**Crystals that contain oxygen: mean nearest-neighbour distance, density and maximum atomic spin moment**

The following table collects mean nearest-neighbour distance, density and maximum atomic spin moment for 6 crystals that contain oxygen. These are calculated values, obtained with r2SCAN using the unnamed code.

| crystal | structure | mean nearest-neighbour distance (Å) | density (g/cm³) | max. spin moment of an atom (μB) |
|---|---|---|---|---|
| La2InFeO6 | R-3 | 2.100 | 6.9 | 4.05 |
| La2MnGaO6 | R-3 | 2.068 | 6.9 | 3.51 |
| MnO | P4_2/mmc | 1.984 | 5.0 | 3.44 |
| Mg2ZnNiO4 | Pm | 1.964 | 4.2 | 1.65 |
| Li2MgMn3O8 | R-3m | 1.910 | 4.0 | 2.54 |
| Cu6SiO8 | F-43m | 1.816 | 4.2 | 0.59 |

Among the crystals in the table, La2InFeO6 has the largest mean nearest-neighbour distance (2.100 Å), and Cu6SiO8 has the smallest mean nearest-neighbour distance (1.816 Å). If we compare the maximum atomic spin moment with the mean nearest-neighbour distance, we see a general tendency for a larger maximum atomic spin moment to come with a larger mean nearest-neighbour distance. Li2MgMn3O8 and Mg2ZnNiO4 are one example that goes against this tendency. Li2MgMn3O8 has the larger maximum atomic spin moment (2.54 μB against 1.65 μB), but its mean nearest-neighbour distance is smaller: 1.910 Å against 1.964 Å.